The following table contains change in volume per atom and distance to the site's neighbours for 12 selenium-doped crystals. The values were calculated with the unnamed code at the PBE level.

```
crystal     crystal structure                      defect  change in volume (%)  mean distance to neighbours (Å)
ZrGeTe                 P4/nmm  Se-doped, cell of 24 atoms                  -1.2                             3.24
NaBiS2                   R-3m  Se-doped, cell of 28 atoms                   0.9                             2.97
Ba2YInTe5              Cmc2_1  Se-doped, cell of 36 atoms                  -0.9                             2.86
AlIn2As3                 P3m1  Se-doped, cell of 48 atoms                   0.7                             2.77
AlIn4Sb3N2                R3m  Se-doped, cell of 30 atoms                  -0.6                             2.74
MnCd2S3                  P3m1  Se-doped, cell of 24 atoms                   1.1                             2.61
Ga4SbAsP2                 R3m  Se-doped, cell of 32 atoms                  -0.3                             2.60
Al3GaIn2N6               P3m1  Se-doped, cell of 36 atoms                   5.2                             2.50
ZnS                       R3m  Se-doped, cell of 40 atoms                   0.8                             2.44
Cs2PtCl6                Fm-3m  Se-doped, cell of 36 atoms                   0.4                             2.43
K2PdBr4                P4/mmm  Se-doped, cell of 28 atoms                   0.1                             2.37
CsCu2I3                  Cmcm  Se-doped, cell of 24 atoms                  -1.2                             2.29
```

For the 3 crystals that contain aluminium, the change in volume per atom averages 1.8 %, whereas the remaining crystals average 0.0 %. No systematic connection is found between the change in volume per atom and the distance to the site's neighbours of the crystals listed.